The following table gives 7 single layers together with their effective electron mass and mean nearest-neighbour distance, as obtained from LDA calculations run in CP2K 2026.2.

```
crystal     electron mass (mₑ)  mean nearest-neighbour distance (Å)
BiSbTeSe2                0.096                               2.8773
Mo4Te4SeS3               0.926                               2.5117
Bi2Se3                   0.104                               2.8721
Ge2PBr                   0.184                               2.4569
ZnCdCl4                  0.420                               2.4651
Mg2ZnCl6                 0.477                               2.4457
Pb2SeS                   0.143                               2.6747
```

The mean nearest-neighbour distance runs against the effective electron mass here. In most pairs of crystals, the one with the larger effective electron mass has the smaller mean nearest-neighbour distance. Look at Mo4Te4SeS3 and Ge2PBr to see that the rule is not strict: Mo4Te4SeS3 has a larger effective electron mass (0.926 mₑ against 0.184 mₑ), but a larger mean nearest-neighbour distance (2.5117 Å against 2.4569 Å). The mean nearest-neighbour distance ranges from 2.4457 Å for Mg2ZnCl6 up to 2.8773 Å for BiSbTeSe2.